Net spin moments per atom for crystals that contain manganese

The table gives net spin moments per atom for 10 crystals that contain manganese, calculated with PBE in GPAW. The structures had been relaxed beforehand with PBEsol. The column of mean atomic mass needs no calculation, only the formula.

```
crystal	mean atomic mass (u)	net moment per atom (μB)
Li2MnF6 (P-31c)	20.31	0.3
Cs2MnS2 (Ibam)	76.98	1.0
MnPtSb (half-Heusler)	123.93	1.3
MnS2 (Pnma)	39.69	0.9
MnZn3 (Cmmm)	62.77	0.6
MnW2B2 (P4/mbm)	88.85	0.4
SrMnBi2 (P4/nmm)	140.13	0.0
MgMnCd2S4 (Pm)	54.04	0.6
Mn4S5O3 (Pm)	35.67	0.9
NaMnH3 (cubic perovskite)	16.19	0.0
```

Taking the 4 crystals that contain sulfur, the net spin moment per atom averages 0.8 μB, against 0.4 μB for the remainder. No clear pattern links the net spin moment per atom to the mean atomic mass among these crystals.